Below, 6 crystals that contain silicon are compared by their elastic constant C33, elastic constant C13 and volume per atom. Every entry is a calculated result, obtained with LDA in VASP 6.6.1.

| crystal | structure | C33 (GPa) | C13 (GPa) | volume per atom (Å³) |
|---|---|---|---|---|
| SiO2 | rutile | 743.0 | 192.4 | 7.7 |
| WSi2 | I4/mmm | 587.4 | 108.8 | 13.2 |
| ZnSiN2 | P3m1 | 433.1 | 101.1 | 10.2 |
| HfSiC2 | P3m1 | 246.3 | 140.4 | 12.7 |
| SiGe | P3m1 | 188.2 | 34.3 | 20.9 |
| Si3Sn | R-3m | 148.3 | 39.1 | 22.8 |

The elastic constant C33 and the volume per atom tend to move in opposite directions. The tendency does not hold for WSi2 and ZnSiN2. Of the two, WSi2 has the higher elastic constant C33, at 587.4 GPa compared with 433.1 GPa. Its volume per atom, however, is larger: 13.2 Å³ compared with 10.2 Å³. The volume per atom ranges from 7.7 Å³ for SiO2 to 22.8 Å³ for Si3Sn.